## Point defects in crystals that contain gallium: calculated maximum shift of a host atom and maximum gap near the Fermi level

We calculated the maximum shift of a host atom and maximum gap near the Fermi level of 8 point defects in crystals that contain gallium with PBE in VASP. The results are collected in the table.

| crystal | crystal structure | defect | max. shift of a host atom (Å) | max. gap near the Fermi level (eV) |
|---|---|---|---|---|
| Ga3InO6 | Cm | Ga vacancy (site 1 of 3), cell of 29 atoms | 0.773 | 0.85 |
| Ga3InN4 | P3m1 | N vacancy (site 1 of 4), cell of 31 atoms | 0.157 | 1.45 |
| AlGa3In4N8 | P-4 | N interstitial, cell of 33 atoms | 0.820 | 0.24 |
| Al3Ga2As2P3 | Imm2 | Ga-on-Al antisite (site 2 of 2), cell of 30 atoms | 0.010 | 1.52 |
| Ga3In2As2P3 | Cm | P vacancy (next to 1 Ga and 3 In), cell of 29 atoms | 0.436 | 0.82 |
| Al2GaAs3 | P3m1 | Ga vacancy (site 1 of 2), cell of 35 atoms | 0.250 | 0.52 |
| Al3Ga2InN6 | P3m1 | Ga-on-Al antisite (site 1 of 3), cell of 36 atoms | 0.060 | 1.24 |
| GaAlN2 | Pmc2_1 | Ga vacancy, cell of 31 atoms | 0.206 | 2.18 |

The maximum gap near the Fermi level and the maximum shift of a host atom tend to run in opposite directions: a larger maximum gap near the Fermi level usually comes with a smaller maximum shift of a host atom. The Ga vacancy in Ga3InO6 does not follow this tendency: its maximum gap near the Fermi level is larger than that of the Ga vacancy in Al2GaAs3 (0.85 eV compared with 0.52 eV), yet its maximum shift of a host atom is larger (0.773 Å compared with 0.250 Å). The Ga vacancy in GaAlN2 is also an exception: its maximum gap near the Fermi level is larger than that of the Ga-on-Al antisite in Al3Ga2InN6 (2.18 eV against 1.24 eV), yet its maximum shift of a host atom is larger (0.206 Å against 0.060 Å). In this set, the Ga-on-Al antisite in Al3Ga2As2P3 has the smallest maximum shift of a host atom, 0.010 Å, and the N interstitial in AlGa3In4N8 the largest, 0.820 Å.